# Crystals of space group P6_3mc: band gaps

The band gaps given here for 7 crystals of space group P6_3mc are computed values. They come from LDA calculations carried out with GPAW. The geometries used here come from an earlier relaxation with r2SCAN+D3(BJ). The mean atomic mass is not a calculated result. It follows directly from the chemical formula.

| crystal | mean atomic mass (u) | band gap (eV) |
|---|---|---|
| SnS2 | 60.94 | 1.084 |
| ZrS2 | 51.78 | 0.863 |
| GaInS2 | 62.17 | 0.829 |
| MoTeSe | 100.84 | 0.640 |
| In2SbI | 119.58 | 0.466 |
| MoTeS | 85.20 | 0.444 |
| SnTeS | 92.79 | 0.000 |

- The band gap of SnS2 is the largest in this set, at 1.084 eV. At the other end, SnTeS has a band gap of 0.000 eV.
- There is an inverse tendency between mean atomic mass and band gap. Crystals with a higher mean atomic mass mostly show a smaller band gap.
- Compare MoTeSe with MoTeS. The mean atomic mass is 100.84 u for MoTeSe and 85.20 u for MoTeS. The band gap, however, is 0.640 eV for MoTeSe and 0.444 eV for MoTeS, so that of MoTeSe is larger.
- The mean band gap is 0.361 eV for the 3 crystals that contain tellurium. It is 0.810 eV for all other crystals listed.